Crystals of the Cu3Au type that contain copper: linear thermal expansion coefficient at 300 K, lattice parameter a, Grüneisen parameter and elastic constant C44

The values in the table are computed ones: the linear thermal expansion coefficient at 300 K, lattice parameter a, Grüneisen parameter and elastic constant C44 of 8 crystals of the Cu3Au type that contain copper, from PBEsol runs in VASP.

| crystal | linear thermal expansion at 300 K (×10⁻⁶/K) | a (Å) | Grüneisen parameter at 300 K | C44 (GPa) |
|---|---|---|---|---|
| Li3Cu | 35 | 3.891 | 1.18 | 21.09 |
| Al3Cu | 21 | 3.895 | 2.43 | 30.72 |
| CuAu3 | 15 | 3.973 | 2.94 | 49.52 |
| Cu3Sn | 19 | 3.812 | 2.59 | 54.50 |
| InCu3 | 18 | 3.794 | 2.48 | 69.91 |
| Cu3Au | 14 | 3.716 | 2.24 | 79.94 |
| AlCu3 | 15 | 3.636 | 2.03 | 96.22 |
| CuMo3 | 7 | 3.854 | 1.92 | 155.94 |

CuMo3 has the highest elastic constant C44 in the table, at 155.94 GPa, and Li3Cu has the lowest elastic constant C44, at 21.09 GPa. Crystals with a larger linear thermal expansion coefficient at 300 K tend to have a lower elastic constant C44, though this is not a strict rule. The tendency does not hold for InCu3 and CuAu3. The linear thermal expansion coefficient at 300 K of InCu3 is larger, 18 ×10⁻⁶/K compared with 15 ×10⁻⁶/K, but its elastic constant C44, 69.91 GPa, is higher than that of CuAu3, 49.52 GPa.